Calculated defect formation energy, maximum shift of a host atom and outward shift of the neighbours of point defects in crystals that contain oxygen

Using UPET with PET-OMat-S, we computed the defect formation energy, maximum shift of a host atom and outward shift of the neighbours of 12 point defects in crystals that contain oxygen, and the table reports the results.

| crystal | crystal structure | defect | defect formation energy (eV) | max. shift of a host atom (Å) | mean outward shift of neighbours (Å) |
|---|---|---|---|---|---|
| Ba3ZrSn2O9 | P4/mmm | Zr-on-Sn antisite, cell of 30 atoms | -5.739 | 0.03 | 0.009 |
| MgZnO2 | R-3m | Mg-on-Zn antisite, cell of 28 atoms | -2.851 | 0.03 | -0.027 |
| CuAgO | Cmme | Cu-on-Ag antisite, cell of 24 atoms | -0.300 | 0.28 | -0.275 |
| LiAg3O2 | Ibam | Ag vacancy (8-fold site), cell of 23 atoms | 0.459 | 0.15 | 0.102 |
| ScZnInO4 | R3m | Zn-on-In antisite, cell of 28 atoms | 2.396 | 0.07 | -0.004 |
| SiGeO4 | Pmmm | Ge-on-Si antisite (site 1 of 2), cell of 36 atoms | 2.839 | 0.08 | 0.070 |
| Sc2SeO2 | I4/mmm | Se vacancy, cell of 44 atoms | 2.998 | 0.28 | -0.069 |
| MgZn5O6 | Cm | Zn vacancy (site 4 of 5), cell of 23 atoms | 5.466 | 0.19 | 0.174 |
| MgBe3O4 | Cm | Be vacancy (site 1 of 3), cell of 31 atoms | 7.779 | 0.36 | 0.279 |
| AlGaO3 | R3m | Ga vacancy (6-fold site), cell of 39 atoms | 8.228 | 0.62 | 0.206 |
| CaCdO2 | P-4m2 | Ca vacancy, cell of 31 atoms | 8.659 | 0.33 | 0.299 |
| HfGeO4 | I4_1/a | Ge vacancy, cell of 23 atoms | 10.443 | 0.17 | 0.158 |

A larger maximum shift of a host atom is mostly accompanied by a higher defect formation energy in this set, though not in every case. An example that departs from the trend is the Cu-on-Ag antisite in CuAgO. Its maximum shift of a host atom of 0.28 Å lies above the 0.08 Å of the Ge-on-Si antisite in SiGeO4, yet its defect formation energy is lower: -0.300 eV against 2.839 eV.

One more departure from the trend concerns the Be vacancy in MgBe3O4 and the Ge vacancy in HfGeO4, where the crystal with the larger maximum shift of a host atom, the Be vacancy in MgBe3O4 at 0.36 Å against 0.17 Å, does not have the expected defect formation energy: its value of 7.779 eV is lower than the 10.443 eV found for the Ge vacancy in HfGeO4. A mean maximum shift of a host atom of 0.10 Å is found for the 3 crystals that contain zinc, compared with 0.26 Å for the rest.

The energies of the defects, which are neutral, are calculated for exchange of atoms with the pure elements.